## Mean nearest-neighbour distances of crystals with the Heusler structure

This table covers mean nearest-neighbour distances for 18 crystals with the Heusler structure. The numbers come from calculations. They were run in MACE 0.3.16 with MACE-MPA-0. The atomic mass column needs no calculation. The formula fixes it.

```
crystal	mean atomic mass (u)	mean nearest-neighbour distance (Å)
ZnNi2Ge	63.85	2.523
NbAlMo2	77.95	2.764
MnAlAu2	118.97	2.767
CrAlCo2	49.21	2.472
MnGaPt2	128.71	2.697
Al2CoCu	44.11	2.508
FeCoPt2	126.23	2.634
LiAl2Pd	41.83	2.640
LiIn2Sn	88.82	3.216
MnMo2Si	68.73	2.592
MgGaNi2	52.85	2.570
Co2NiGe	62.30	2.449
MnCo2Sb	73.64	2.595
NbNiMo2	85.87	2.694
BeCo2Ge	49.88	2.372
PrMg2Cd	75.48	3.151
Lu2CdHg	165.74	3.168
NbAl2Ni	51.39	2.635
```

- Among these crystals, LiIn2Sn has the largest mean nearest-neighbour distance. BeCo2Ge has the smallest one.
- A larger mean nearest-neighbour distance mostly goes with a higher mean atomic mass. The link is not strict.
- An exception is LiAl2Pd compared with ZnNi2Ge. Its mean nearest-neighbour distance is larger: 2.640 Å versus 2.523 Å. Its mean atomic mass is lower: 41.83 u versus 63.85 u.
- PrMg2Cd and Lu2CdHg are close in mean nearest-neighbour distance, with 3.151 Å and 3.168 Å. They differ clearly in mean atomic mass. The values are 75.48 u and 165.74 u.